This table gives calculated values of the minimum direct gap, ionisation energy and electron affinity for 8 films that contain titanium. The calculations were carried out with PBEsol+U in SIESTA. Before these calculations, the structures had been relaxed with PBEsol.

| crystal | crystal structure | film | minimum direct gap (eV) | ionisation energy (eV) | electron affinity (eV) |
|---|---|---|---|---|---|
| ZrTiO4(010) | P2/c | 15.4 Å | 3.51 | 7.805 | 4.45 |
| TiSiO4(100) | Cmmm | 12.5 Å | 1.60 | 7.686 | 6.08 |
| HfTiO4(100) | Pmn2_1 | 7.8 Å | 4.18 | 7.293 | 3.13 |
| TiO2(110) | P4_2/mnm | 13.0 Å | 2.32 | 7.283 | 4.96 |
| TiGe2O6(001) | C2 | 5.8 Å | 2.50 | 7.247 | 4.75 |
| TiSnO4(100) | Pmn2_1 | 6.2 Å | 1.58 | 6.603 | 5.03 |
| BaSrTiSnO6(100) | I-4 | 11.3 Å | 2.55 | 5.903 | 3.45 |
| MgTi2O5(001) | Cmcm | 5.0 Å | 3.46 | 5.663 | 2.45 |

Crystals with a larger electron affinity tend to have a smaller minimum direct gap, although the relation is not strict. The comparison of ZrTiO4(010) with BaSrTiSnO6(100) runs against this pattern. Although ZrTiO4(010) has a larger electron affinity (4.45 eV versus 3.45 eV), its minimum direct gap of 3.51 eV is larger than that of BaSrTiSnO6(100) (2.55 eV). Of all the entries, TiSnO4(100) shows the smallest minimum direct gap and HfTiO4(100) the largest, with values of 1.58 eV and 4.18 eV respectively.